I ran PBEsol calculations in VASP 6.6.1 for 10 elemental crystals and collected their Young's modulus, heat capacity at 300 K and mean nearest-neighbour distance in the table below.

```json
[
  {"crystal": "Ge", "structure": "P4_32_12", "Young's modulus (GPa)": 113.5, "isobaric heat capacity at 300 K (J/(K·mol of atoms))": 23.5, "mean nearest-neighbour distance (Å)": 2.4815},
  {"crystal": "Cu", "structure": "P6_3/mmc", "Young's modulus (GPa)": 153.9, "isobaric heat capacity at 300 K (J/(K·mol of atoms))": 24.3, "mean nearest-neighbour distance (Å)": 2.5218},
  {"crystal": "Ti", "structure": "P6/mmm", "Young's modulus (GPa)": 163.7, "isobaric heat capacity at 300 K (J/(K·mol of atoms))": 24.2, "mean nearest-neighbour distance (Å)": 2.6665},
  {"crystal": "Rh", "structure": "P6_3/mmc", "Young's modulus (GPa)": 393.5, "isobaric heat capacity at 300 K (J/(K·mol of atoms))": 24.8, "mean nearest-neighbour distance (Å)": 2.6726},
  {"crystal": "Pt", "structure": "P6_3/mmc", "Young's modulus (GPa)": 181.7, "isobaric heat capacity at 300 K (J/(K·mol of atoms))": 25.9, "mean nearest-neighbour distance (Å)": 2.7511},
  {"crystal": "Bi", "structure": "R-3m", "Young's modulus (GPa)": 38.9, "isobaric heat capacity at 300 K (J/(K·mol of atoms))": 25.0, "mean nearest-neighbour distance (Å)": 3.0797},
  {"crystal": "Hf", "structure": "hcp", "Young's modulus (GPa)": 145.0, "isobaric heat capacity at 300 K (J/(K·mol of atoms))": 25.2, "mean nearest-neighbour distance (Å)": 3.0895},
  {"crystal": "Lu", "structure": "hcp", "Young's modulus (GPa)": 86.4, "isobaric heat capacity at 300 K (J/(K·mol of atoms))": 25.9, "mean nearest-neighbour distance (Å)": 3.3480},
  {"crystal": "La", "structure": "hcp", "Young's modulus (GPa)": 33.7, "isobaric heat capacity at 300 K (J/(K·mol of atoms))": 26.1, "mean nearest-neighbour distance (Å)": 3.6448},
  {"crystal": "Ba", "structure": "fcc", "Young's modulus (GPa)": 12.2, "isobaric heat capacity at 300 K (J/(K·mol of atoms))": 26.2, "mean nearest-neighbour distance (Å)": 4.3543}
]
```

As a rule in this table, a larger mean nearest-neighbour distance goes together with a higher heat capacity at 300 K. One pair that does not fit is Hf (mean nearest-neighbour distance 3.0895 Å, heat capacity at 300 K 25.2 J/(K·mol of atoms)) and Pt (mean nearest-neighbour distance 2.7511 Å, heat capacity at 300 K 25.9 J/(K·mol of atoms)). The mean nearest-neighbour distance of Hf is larger, and still its heat capacity at 300 K is lower. Ba has the highest heat capacity at 300 K in the table, 26.2 J/(K·mol of atoms), and Ge has the lowest heat capacity at 300 K, 23.5 J/(K·mol of atoms).